Calculated electron affinity, band gap and ionisation energy of films that contain selenium

The following values of electron affinity, band gap and ionisation energy were obtained from PBEsol calculations in GPAW 26.7.0 with local orbitals for 9 films that contain selenium. The crystal structures had been relaxed with r2SCAN before these calculations.

| crystal | crystal structure | film | electron affinity (eV) | band gap (eV) | ionisation energy (eV) |
|---|---|---|---|---|---|
| Zn5Te4Se(010) | Cm | 4.2 Å | 2.829 | 2.63 | 5.5 |
| Cd3SeS2(100) | Imm2 | 8.4 Å | 4.401 | 1.57 | 6.0 |
| Pb3Se2S(11-20) | P-3m1 | 4.3 Å | 3.083 | 1.55 | 4.6 |
| Cd2SeS(100) | Pmn2_1 | 8.4 Å | 4.393 | 1.52 | 5.9 |
| MgHgSe2(11-20) | R3m | 8.6 Å | 4.463 | 1.39 | 5.8 |
| ZnCd2Te2Se(010) | Imm2 | 6.6 Å | 4.028 | 1.17 | 5.2 |
| ZnHgTeSe(11-20) | P3m1 | 8.6 Å | 4.318 | 1.14 | 5.5 |
| Ge6TeSe5(010) | Cm | 5.9 Å | 4.041 | 1.11 | 5.2 |
| GeSn2Te2Se(11-20) | P3m1 | 8.5 Å | 3.889 | 0.79 | 4.7 |

The electron affinity ranges from 2.829 eV for Zn5Te4Se(010) to 4.463 eV for MgHgSe2(11-20). As a general tendency, the electron affinity is larger where the ionisation energy is higher. An exception is found in Zn5Te4Se(010) and ZnCd2Te2Se(010): although the ionisation energy of Zn5Te4Se(010) is higher (5.5 eV against 5.2 eV), its electron affinity is smaller than that of ZnCd2Te2Se(010) (2.829 eV against 4.028 eV).